Here are 9 films that contain sodium with their band gap, electron affinity and ionisation energy, all calculated with PBEsol in Quantum ESPRESSO.

| crystal | crystal structure | film | band gap (eV) | electron affinity (eV) | ionisation energy (eV) |
|---|---|---|---|---|---|
| NaSbO3(100) | Pnma | 11.0 Å | 0.9 | 5.33 | 6.23 |
| NaAsF6(001) | – | 8 Å, F at the surface | 5.2 | 4.63 | 9.86 |
| NaBiSe2(11-20) | R3m | 9.8 Å | 1.3 | 3.89 | 5.22 |
| NaS(10-10) | P-62m | 11.0 Å | 0.2 | 3.54 | 3.69 |
| Na3In2CoO6(010) | C2/m | 14.1 Å | 0.5 | 3.16 | 3.63 |
| Na3LiS4(11-20) | P-6m2 | 6.5 Å | 1.2 | 3.00 | 4.17 |
| Na3PN2O6(010) | Imm2 | 10.5 Å | 2.4 | 2.91 | 5.29 |
| NaNbO3(10-11) | R-3 | 8.9 Å | 3.8 | 2.63 | 6.45 |
| NaLiAl2O4(010) | C2/m | 7.1 Å | 3.1 | 2.17 | 5.31 |

I see a tendency for the ionisation energy to be higher in crystals whose band gap is larger. NaBiSe2(11-20) and NaSbO3(100) go against this: NaBiSe2(11-20) has the larger band gap (1.3 eV against 0.9 eV), yet its ionisation energy is lower, 5.22 eV against 6.23 eV.